Using PBE in VASP, we obtained the mean nearest-neighbour distance and Fermi velocity of 9 crystals of space group F-43m. The table shows them.

```
crystal	mean nearest-neighbour distance (Å)	mean Fermi velocity (×10⁵ m/s)
Zn2AlAg	2.7695	12.40
MgGaAgPt	2.7835	9.99
LiMgCdPd	2.8213	9.27
LiInCdNi	2.7699	8.65
ScZnAlPd	2.7704	5.35
FeCoCuPb	2.6789	4.20
TiCu2Ir	2.6159	3.78
TiNiCu2	2.5469	3.15
TaAlAgRu	2.7491	2.56
```

A trend links the two properties. When the mean nearest-neighbour distance is larger, the Fermi velocity is usually higher as well. Compare LiMgCdPd with Zn2AlAg. The mean nearest-neighbour distance of LiMgCdPd is larger, at 2.8213 Å against 2.7695 Å. But its Fermi velocity is lower, at 9.27 ×10⁵ m/s against 12.40 ×10⁵ m/s.

Likewise, TaAlAgRu has a larger mean nearest-neighbour distance than TiCu2Ir (2.7491 Å vs. 2.6159 Å) but a lower Fermi velocity (2.56 ×10⁵ m/s vs. 3.78 ×10⁵ m/s). Zn2AlAg and ScZnAlPd have nearly the same mean nearest-neighbour distance, 2.7695 Å and 2.7704 Å. Their Fermi velocities differ clearly: 12.40 ×10⁵ m/s and 5.35 ×10⁵ m/s.

Whether every crystal here can be made is not settled by these calculations. Some are hypothetical.